# Point defects in crystals that contain palladium compared by outward shift of the neighbours, maximum shift of a host atom and defect formation energy

For 19 point defects in crystals that contain palladium we tabulate the outward shift of the neighbours, maximum shift of a host atom and defect formation energy. These are computed results, obtained with MACE-MPA-0 using MACE.

```
crystal      crystal structure                                                             defect  mean outward shift of neighbours (Å)  max. shift of a host atom (Å)  defect formation energy (eV)
Pd3Ru                 P6_3/mmc                                Pd-on-Ru antisite, cell of 24 atoms                                   0.0                           0.03                        −1.179
MgPd                 CsCl type                                       Pd vacancy, cell of 31 atoms                                   0.0                           0.04                         0.098
Fe5CoNi2Pd2               P2/m                                Ni-on-Pd antisite, cell of 30 atoms                                   0.0                           0.06                         0.043
Hf2Pd             antifluorite                                       Pd vacancy, cell of 23 atoms                                  −0.1                           0.12                         2.589
PdO                   P4_2/mmc                                       Pd vacancy, cell of 31 atoms                                   0.1                           0.13                         0.195
LaAl3Pd2                P6/mmm                                Pd-on-Al antisite, cell of 36 atoms                                   0.0                           0.13                        −0.271
Y2Pd2Pb                 P4/mbm                                Pd-on-Pb antisite, cell of 30 atoms                                  −0.1                           0.13                         0.117
NiPdP                    P-62m                                Ni-on-Pd antisite, cell of 27 atoms                                  −0.1                           0.14                         0.008
HfNi2PdGe2                P4mm  Ni-on-Ge antisite (next to 4 Hf, 4 Ni and 1 Pd), cell of 24 atoms                                  −0.1                           0.17                         0.636
NiPd2IrGe2               P-4m2                                Ge-on-Ir antisite, cell of 24 atoms                                   0.0                           0.19                         1.089
Ga5Pd                   I4/mcm                        Ga vacancy (10-fold site), cell of 47 atoms                                  −0.1                           0.19                         0.302
Pd3Pb2As                  R-3m                                Pb-on-Pd antisite, cell of 24 atoms                                   0.1                           0.24                         1.270
Co3PdSi8                  Cmmm               Si vacancy (next to 4 Co and 6 Si), cell of 23 atoms                                   0.0                           0.24                         1.671
PdPtTe2Se2                  Pm                                Te-on-Pd antisite, cell of 24 atoms                                   0.2                           0.27                         1.312
LaZnPd2               P6_3/mmc                                       La vacancy, cell of 31 atoms                                   0.0                           0.27                         3.477
TiPdSi2                 Pmc2_1         Si vacancy (next to 3 Pd, 2 Si and 4 Ti), cell of 31 atoms                                  −0.1                           0.38                         0.586
PdS2                         –                                 S vacancy, sheet, cell of 23 atoms                                  −0.2                           0.46                         2.027
BaPd2As2                I4/mmm                                       As vacancy, cell of 24 atoms                                   0.4                           0.55                         1.124
Na2PdC2                  P-3m1                                        C vacancy, cell of 29 atoms                                  −0.9                           1.04                         2.636
```

For the defect formation energy, the extremes are the La vacancy in LaZnPd2 (3.477 eV) and the Pd-on-Ru antisite in Pd3Ru (−1.179 eV), the former being the highest and the latter the lowest. The defect formation energy and the maximum shift of a host atom tend to rise together: a higher defect formation energy mostly goes with a larger maximum shift of a host atom. Compare the Pd vacancy in Hf2Pd with the Si vacancy in TiPdSi2. The defect formation energy is 2.589 eV for the Pd vacancy in Hf2Pd and 0.586 eV for the Si vacancy in TiPdSi2, so the Pd vacancy in Hf2Pd has the higher defect formation energy, but its maximum shift of a host atom is smaller: 0.12 Å against 0.38 Å.

All defects considered here are neutral. Their energies are given for atoms exchanged with the pure elements.